# Calculated density, effective electron mass and mean nearest-neighbour distance for crystals that contain hafnium

For 9 crystals that contain hafnium we calculated the density, effective electron mass and mean nearest-neighbour distance with r2SCAN, using VASP, and the results are collected in the following table. Unlike the other columns, the mean atomic mass is not calculated here but taken from the formula.

| crystal | density (g/cm³) | mean atomic mass (u) | electron mass (mₑ) | mean nearest-neighbour distance (Å) |
|---|---|---|---|---|
| HfGeO4 (P6_3mc) | 3.47 | 52.52 | 0.70 | 1.766 |
| HfWSi2O8 (Imm2) | 7.74 | 45.54 | 1.89 | 1.797 |
| Hf2NbAlO8 (I-4) | 8.03 | 50.41 | 1.51 | 1.888 |
| Zr2HfGeO8 (Amm2) | 7.08 | 46.80 | 0.64 | 1.957 |
| Hf2ZnO5 (Cmcm) | 7.87 | 62.79 | 0.49 | 2.004 |
| La2HfN2O2 (P-6m2) | 7.63 | 73.76 | 0.96 | 2.272 |
| Hf2SeN2 (P-3m1) | 10.37 | 92.79 | 0.42 | 2.277 |
| HfGeSn2As4 (Cm) | 5.62 | 98.53 | 0.65 | 2.507 |
| HfRuTe (half-Heusler) | 11.05 | 135.72 | 0.17 | 2.709 |

The mean nearest-neighbour distance spans from 1.766 Å for HfGeO4 to 2.709 Å for HfRuTe. Crystals with a higher mean atomic mass mostly have a larger mean nearest-neighbour distance as well. HfGeO4 and Zr2HfGeO8 go against this. Although HfGeO4 has the higher mean atomic mass of the two, 52.52 u against 46.80 u, its mean nearest-neighbour distance is smaller, 1.766 Å against 1.957 Å.